Listed below are 18 nitrogen vacancies together with their density of states near the Fermi level and defect formation energy, as calculated with r2SCAN in VASP 6.6.1.

| crystal | crystal structure | defect | DOS within 0.4 eV of the Fermi level (states/eV per atom) | defect formation energy (eV) |
|---|---|---|---|---|
| Al3PN2 | P3m1 | N vacancy (site 1 of 4), cell of 35 atoms | 0.124 | 6.109 |
| HfTi7N4 | Amm2 | N vacancy (site 1 of 3), cell of 23 atoms | 0.561 | 4.641 |
| YSc5N6 | P-3m1 | N vacancy (site 2 of 3), cell of 35 atoms | 0.101 | 3.763 |
| HfTi2N3 | I4/mmm | N vacancy (next to 4 Hf and 2 Ti), cell of 29 atoms | 0.389 | 3.747 |
| Zr2Hf2TiN5 | C2/m | N vacancy (next to 2 Hf, 1 Ti and 3 Zr), cell of 29 atoms | 0.369 | 3.716 |
| TaNbN | P31m | N vacancy (site 1 of 2), cell of 26 atoms | 0.477 | 3.642 |
| Zr2Ti3N5 | C2/m | N vacancy (next to 2 Ti and 4 Zr), cell of 29 atoms | 0.418 | 3.446 |
| Zr2Ti2CN3 | R3m | N vacancy (next to 3 Ti and 3 Zr), cell of 31 atoms | 0.336 | 3.213 |
| Ti3CN2 | P-3m1 | N vacancy, cell of 23 atoms | 0.356 | 3.126 |
| MoN | P6_3mc | N vacancy (site 2 of 2), cell of 31 atoms | 0.389 | 2.322 |
| HfMoN2 | P-6m2 | N vacancy (next to 3 Hf and 2 Mo), cell of 31 atoms | 0.428 | 2.095 |
| WMo7N8 | Pmm2 | N vacancy (site 4 of 4), cell of 31 atoms | 0.393 | 1.652 |
| WMoN2 | P3m1 | N vacancy (next to 3 Mo and 1 W), cell of 35 atoms | 0.637 | 1.348 |
| RuWN | P4/nmm | N vacancy, cell of 23 atoms | 0.663 | 0.566 |
| TaW7N8 | Pm | N vacancy (site 8 of 8), cell of 31 atoms | 0.408 | 0.491 |
| In3AsPN | P3m1 | N vacancy, cell of 23 atoms | 0.167 | 0.283 |
| AlIn5Sb4N2 | Pm | N vacancy (site 1 of 2), cell of 23 atoms | 0.224 | 0.207 |
| In4SbPN2 | Cm | N vacancy (site 1 of 2), cell of 31 atoms | 0.149 | -1.056 |

Of the crystals in the table, the N vacancy in Al3PN2 has the highest defect formation energy, at 6.109 eV, and the N vacancy in In4SbPN2 the lowest, at -1.056 eV. The density of states near the Fermi level does not follow the defect formation energy in any recognisable way across this set. A useful split is between the 3 crystals that contain indium and the others. The mean defect formation energy is -0.189 eV for the former and 2.925 eV for the latter. With a defect formation energy of 3.763 eV for the N vacancy in YSc5N6 and 3.716 eV for the N vacancy in Zr2Hf2TiN5, the two crystals are close in this respect, but their density of states near the Fermi level values of 0.101 states/eV per atom and 0.369 states/eV per atom are clearly apart.

Here the defects carry no charge, and their energies assume that atoms are exchanged with the pure elements.